The table lists 10 films with (100) faces with their surface energy, electron affinity and minimum direct gap. All values come from PBEsol calculations run in VASP.

```json
[
  {"crystal": "TiGeO4(100)", "crystal structure": "Imm2", "film": "7.4 Å", "surface energy (J/m²)": 0.491, "electron affinity (eV)": 4.29, "minimum direct gap (eV)": 3.69},
  {"crystal": "ZnCd4Se2S3(100)", "crystal structure": "Imm2", "film": "8.2 Å", "surface energy (J/m²)": 0.361, "electron affinity (eV)": 4.25, "minimum direct gap (eV)": 1.66},
  {"crystal": "Te8Se(100)", "crystal structure": "C2", "film": "14.8 Å", "surface energy (J/m²)": 0.205, "electron affinity (eV)": 4.25, "minimum direct gap (eV)": 0.51},
  {"crystal": "Te8S(100)", "crystal structure": "C2", "film": "14.7 Å", "surface energy (J/m²)": 0.206, "electron affinity (eV)": 4.20, "minimum direct gap (eV)": 0.50},
  {"crystal": "NbBiTe4(100)", "crystal structure": "Pmn2_1", "film": "3.8 Å", "surface energy (J/m²)": 0.232, "electron affinity (eV)": 4.02, "minimum direct gap (eV)": 1.55},
  {"crystal": "NbGaO4(100)", "crystal structure": "C2/m", "film": "6.0 Å", "surface energy (J/m²)": 0.571, "electron affinity (eV)": 3.95, "minimum direct gap (eV)": 3.70},
  {"crystal": "Zn3Hg2Te5(100)", "crystal structure": "I-4m2", "film": "6.6 Å", "surface energy (J/m²)": 0.282, "electron affinity (eV)": 3.95, "minimum direct gap (eV)": 0.97},
  {"crystal": "Cd2Hg3Te3Se2(100)", "crystal structure": "Imm2", "film": "4.5 Å", "surface energy (J/m²)": 0.180, "electron affinity (eV)": 3.79, "minimum direct gap (eV)": 1.36},
  {"crystal": "HfTiO4(100)", "crystal structure": "Pmn2_1", "film": "5.8 Å", "surface energy (J/m²)": 0.421, "electron affinity (eV)": 3.52, "minimum direct gap (eV)": 4.13},
  {"crystal": "Sr2CN2Cl2(100)", "crystal structure": "C2/m", "film": "4.8 Å", "surface energy (J/m²)": 0.627, "electron affinity (eV)": 1.64, "minimum direct gap (eV)": 3.81}
]
```

Put the surface energy next to the minimum direct gap. Where the surface energy is higher, the minimum direct gap is mostly larger as well. Te8S(100) and Cd2Hg3Te3Se2(100) break the pattern. The surface energy of Te8S(100) is higher: 0.206 J/m² against 0.180 J/m². But its minimum direct gap is smaller: 0.50 eV against 1.36 eV. Now split the table. 5 crystals contain tellurium. Their mean surface energy is 0.221 J/m². The others average 0.494 J/m². In the table, Sr2CN2Cl2(100) has the highest surface energy. That value is 0.627 J/m². At the other end sits Cd2Hg3Te3Se2(100), with 0.180 J/m².